A computational survey of elastic constant C12, elastic constant C11 and density of states near the Fermi level in crystals that contain tin

Using CP2K at the LDA level, we have calculated the elastic constant C12, elastic constant C11 and density of states near the Fermi level of 6 crystals that contain tin. The results are collected in the table below. Unlike the other columns, the mean atomic mass is determined by the formula and not by calculation.

```
crystal     structure  C12 (GPa)  mean atomic mass (u)  C11 (GPa)  DOS within 0.2 eV of the Fermi level (states/eV per atom)
GeSn2C            R3m         50                 80.52     127.95                                                      0.145
SnO            P4/nmm         89                 67.35     107.47                                                      0.054
NiSn        CsCl type        120                 88.70     147.72                                                      0.532
SnAs        rock salt         28                 96.82     172.45                                                      0.300
Hg2Sn    antifluorite         50                173.30      48.37                                                      0.342
Ge3Sn           P-4m2         22                 84.15     124.15                                                      0.034
```

The highest density of states near the Fermi level in the table belongs to NiSn (0.532 states/eV per atom), and the lowest to Ge3Sn (0.034 states/eV per atom). In broad terms, the density of states near the Fermi level tends to be higher where the mean atomic mass is higher. Comparing SnAs with NiSn illustrates a departure from the trend. With a mean atomic mass of 96.82 u against 88.70 u, SnAs might be expected to follow the pattern, yet its density of states near the Fermi level of 0.300 states/eV per atom is lower than the 0.532 states/eV per atom found for NiSn.